Mean nearest-neighbour distance and surface energy in films with (110) faces

The table holds calculated mean nearest-neighbour distance and surface energy. It covers 13 films with (110) faces. The calculations used PET-MAD-S 1.6 in UPET.

| crystal | crystal structure | film | mean nearest-neighbour distance (Å) | surface energy (J/m²) |
|---|---|---|---|---|
| BaS(110) | rock salt | 11.4 Å | 3.11 | 0.768 |
| LuAu(110) | CsCl type | 20.0 Å | 2.97 | 1.318 |
| MgAg(110) | CsCl type | 11.6 Å | 2.82 | 0.982 |
| ScRu(110) | CsCl type | 18.2 Å | 2.73 | 2.138 |
| NaCl(110) | rock salt | 8.1 Å | 2.70 | 0.387 |
| CsKF2(110) | P4/mmm | 5.8 Å | 2.70 | 0.125 |
| ZnSnSb2(110) | I-42d | 8.9 Å | 2.68 | 0.550 |
| Zn2PdPt(110) | Pmmm | 8.7 Å | 2.59 | 1.377 |
| InN(110) | rock salt | 8.2 Å | 2.26 | 1.838 |
| Hf2TaNbC4(110) | P4/mmm | 4.6 Å | 2.19 | 1.887 |
| Ag2O3(110) | Fdd2 | 12.1 Å | 1.99 | 1.573 |
| TaGaO4(110) | I4_1/amd | 6.8 Å | 1.88 | 1.209 |
| V2Zn2O7(110) | C2/m | 10.1 Å | 1.77 | 0.479 |

No consistent relation between the mean nearest-neighbour distance and the surface energy appears in this set. Same mean nearest-neighbour distance, nearly: 2.73 Å for ScRu(110), 2.70 Å for NaCl(110). The surface energy, however, is 2.138 J/m² and 0.387 J/m². The mean nearest-neighbour distance is largest for BaS(110), 3.11 Å, and smallest for V2Zn2O7(110), 1.77 Å.